For 10 sheets that contain sulfur, I ran HSE06@PBE calculations in GPAW and collected the ionisation energy and electron affinity in the table below. Before these calculations, the structures had been relaxed with PBE+D3(BJ).

\begin{tabular}{lrrr}
\hline
crystal & form & ionisation energy (eV) & electron affinity (eV) \\
\hline
WS2 & turned 180°, S over a hollow & 5.5 & 3.51 \\
Mo3Se2S4 & single layer & 5.8 & 3.55 \\
GaS & parallel, S over S & 6.6 & 3.57 \\
WSeS & 3 layers & 5.1 & 3.57 \\
PtS2 & parallel, S over Pt & 6.5 & 4.51 \\
Hf3Se2S4 & 2 layers & 6.3 & 4.76 \\
HfS2 & 3 layers & 6.9 & 4.85 \\
Bi4Se5S & 2 layers & 5.8 & 4.93 \\
SnS2 & 4 layers & 7.2 & 4.99 \\
GeSnS4 & 2 layers & 7.0 & 5.41 \\
\hline
\end{tabular}

The extremes of the electron affinity are GeSnS4 at 5.41 eV and WS2 at 3.51 eV. There is a tendency for the ionisation energy to be higher where the electron affinity is larger. The trend breaks for Bi4Se5S and GaS. Although Bi4Se5S has the larger electron affinity of the two (4.93 eV and 3.57 eV), its ionisation energy is lower, at 5.8 eV against 6.6 eV. A close match in electron affinity does not mean a close ionisation energy. Bi4Se5S and SnS2 have 4.93 eV and 4.99 eV, but 5.8 eV and 7.2 eV.